### Crystals that contain potassium compared by elastic constant C13 and mean nearest-neighbour distance

Each row of the table belongs to one of 12 crystals that contain potassium and gives elastic constant C13 and mean nearest-neighbour distance, calculated with PET-OMat-S in UPET.

| crystal | structure | C13 (GPa) | mean nearest-neighbour distance (Å) |
|---|---|---|---|
| K2Mg2BiSb | P4mm | 11 | 3.2100 |
| KMgSb | P4/nmm | 13 | 3.1797 |
| K5LiSe3 | P-62m | 1 | 2.9539 |
| KSnAs | P6_3mc | 12 | 2.9526 |
| KLiSe | P4/nmm | 16 | 2.8886 |
| K4ZnSeC | R3m | 7 | 2.7048 |
| KMnIrAs2 | I-4m2 | 30 | 2.6533 |
| KNaSi7 | P3m1 | 27 | 2.6492 |
| KMnRuAs2 | I-4m2 | 30 | 2.6470 |
| K3TaBi2O9 | P4/mmm | 17 | 2.2392 |
| KGdMo2O6 | P4/mmm | 91 | 2.1673 |
| KCrCuN2 | P-4m2 | 25 | 2.1528 |

- As a rule, a larger mean nearest-neighbour distance goes with a lower elastic constant C13 in this table.
- Compare KMgSb with K4ZnSeC: KMgSb has the larger mean nearest-neighbour distance, 3.1797 Å against 2.7048 Å, and still its elastic constant C13 (13 GPa) is higher than that of K4ZnSeC (7 GPa).
- The mean nearest-neighbour distance is largest for K2Mg2BiSb (3.2100 Å) and smallest for KCrCuN2 (2.1528 Å).